Elastic constant C11, shear modulus and elastic constant C44 for a set of crystals that contain niobium

The elastic constant C11, shear modulus and elastic constant C44 of 19 crystals that contain niobium were computed with PBEsol in the unnamed plane-wave code. The table collects the results.

| crystal | structure | C11 (GPa) | shear modulus (GPa) | C44 (GPa) |
|---|---|---|---|---|
| TiNbB4 | P6/mmm | 659.8 | 253.08 | 265 |
| TaNbC2 | R-3m | 611.5 | 221.10 | 265 |
| ZrHfNb2N4 | P3m1 | 544.3 | 169.02 | 144 |
| TiNb2CN2 | P3m1 | 522.9 | 165.06 | 214 |
| NbWC | P3m1 | 517.9 | 159.36 | 140 |
| Zr2NbC2N | P-3m1 | 507.7 | 187.51 | 210 |
| TaNb2W5 | I4/mmm | 449.5 | 112.17 | 100 |
| TaNbRu2 | P4/mmm | 426.6 | 88.15 | 79 |
| Cs2TaNbO6 | P4/mmm | 369.7 | 123.12 | 115 |
| NbAlCoRh | P4mm | 354.9 | 103.71 | 127 |
| NbPbO3 | cubic perovskite | 347.5 | 33.74 | 10 |
| NbO2 | rutile | 339.2 | 99.94 | 92 |
| NbGaO4 | I-4m2 | 326.6 | 48.03 | 34 |
| NbInO4 | I-4m2 | 316.2 | 37.78 | 22 |
| TaNbC2 | P-6 | 310.9 | 85.99 | 132 |
| NbGe2 | P6_222 | 298.7 | 117.77 | 110 |
| Li2TaNbO6 | R-3 | 268.7 | 99.20 | 111 |
| Rb2KTa2NbO9 | P3m1 | 255.1 | 40.79 | 33 |
| Ba5Ta2Nb2O15 | P-3m1 | 243.1 | 64.20 | 53 |

The highest elastic constant C11 in the table is that of TiNbB4, 659.8 GPa. The lowest is that of Ba5Ta2Nb2O15, 243.1 GPa. Crystals with a higher elastic constant C11 mostly have a higher shear modulus as well. The tendency does not hold for NbPbO3 and Li2TaNbO6. Although the elastic constant C11 of NbPbO3 is higher (347.5 GPa against 268.7 GPa), its shear modulus is lower (33.74 GPa against 99.20 GPa). TaNbRu2 and NbGe2 are also an exception. TaNbRu2 has the higher elastic constant C11 (426.6 GPa against 298.7 GPa), yet its shear modulus is lower (88.15 GPa against 117.77 GPa). Averaged over the 8 crystals that contain oxygen, the elastic constant C11 is 308.3 GPa. The other crystals average 473.2 GPa.